## Elemental crystals: density, volume per atom and Fermi velocity

This table gives the density, volume per atom and Fermi velocity of 12 elemental crystals as calculated with PBE+D2 in Quantum ESPRESSO.

\begin{tabular}{lrrr}
\hline
crystal & density (g/cm³) & volume per atom (Å³) & mean Fermi velocity (×10⁵ m/s) \\
\hline
Sn (fcc) & 6.68 & 29.491 & 14.0 \\
Sn (bcc) & 7.16 & 27.546 & 14.3 \\
Sn (I4\_1/amd) & 7.30 & 26.998 & 12.6 \\
Se (C2/m) & 5.88 & 22.307 & 5.8 \\
Se (Pm-3m) & 5.99 & 21.880 & 16.3 \\
Ag (P6\_3/mmc) & 10.19 & 17.584 & 13.5 \\
Ag (fcc) & 10.32 & 17.357 & 14.0 \\
Tc (hcp) & 11.62 & 13.993 & 5.2 \\
Ru (hcp) & 12.61 & 13.310 & 6.6 \\
Co (fcc) & 9.37 & 10.439 & 3.9 \\
Co (hcp) & 9.45 & 10.353 & 3.4 \\
Ni (fcc) & 9.42 & 10.351 & 3.0 \\
\hline
\end{tabular}

As a rule, where the Fermi velocity is higher, the volume per atom is larger too. The Fermi velocity of Ag (fcc) is higher than that of Se (C2/m), 14.0 ×10⁵ m/s compared with 5.8 ×10⁵ m/s, and still its volume per atom is smaller: 17.357 Å³ for Ag (fcc), 22.307 Å³ for Se (C2/m). The comparison of Se (Pm-3m) with Sn (fcc) shows yet another exception of the same kind. With 16.3 ×10⁵ m/s, Se (Pm-3m) has the higher Fermi velocity (against 14.0 ×10⁵ m/s for Sn (fcc)), and still its volume per atom, 21.880 Å³, is smaller than the 29.491 Å³ obtained for Sn (fcc). The 3 crystals that contain tin have a mean volume per atom of 28.012 Å³, the others one of 15.286 Å³. In the volume per atom column, the top value is found for Sn (fcc) and the bottom value for Ni, 29.491 Å³ and 10.351 Å³ respectively.